Below are 11 crystals of space group P-6m2 that contain fluorine with their elastic constant C33, formation energy and maximum zone-centre phonon frequency without LO shift. The values come from calculations with PET-MAD-S 1.6, run in UPET. Calculations like these cannot tell whether every crystal here can be made. Some are known only on paper.

| crystal | C33 (GPa) | formation energy (eV/atom) | max. phonon at Γ, no LO shift (cm⁻¹) |
|---|---|---|---|
| CdCuPF | 144.59 | -0.743 | 332.61 |
| Mg2MoAs2F | 161.86 | -1.016 | 607.49 |
| ZnCdPF | 155.46 | -1.056 | 364.05 |
| HfInN2F | 490.01 | -1.063 | 767.35 |
| Mg2MoP2F | 196.99 | -1.156 | 606.56 |
| ScZn2Te3F | 116.74 | -1.176 | 282.34 |
| HfGaN2F | 580.91 | -1.387 | 859.02 |
| Mg2MoN2F | 405.39 | -1.398 | 646.16 |
| ScZn2S3F | 190.82 | -1.657 | 419.85 |
| LaMg2Te3F | 94.59 | -1.915 | 279.07 |
| La2BrNF2 | 99.32 | -3.068 | 475.11 |

The elastic constant C33 and the maximum zone-centre phonon frequency without LO shift tend to rise together. A higher elastic constant C33 mostly goes with a higher maximum zone-centre phonon frequency without LO shift. Compare CdCuPF and La2BrNF2. CdCuPF has a higher elastic constant C33, 144.59 GPa against 99.32 GPa. Yet its maximum zone-centre phonon frequency without LO shift is lower, 332.61 cm⁻¹ against 475.11 cm⁻¹. Split the table into the 4 crystals that contain nitrogen and the rest. The mean elastic constant C33 is 393.91 GPa for the first group and 151.58 GPa for the second.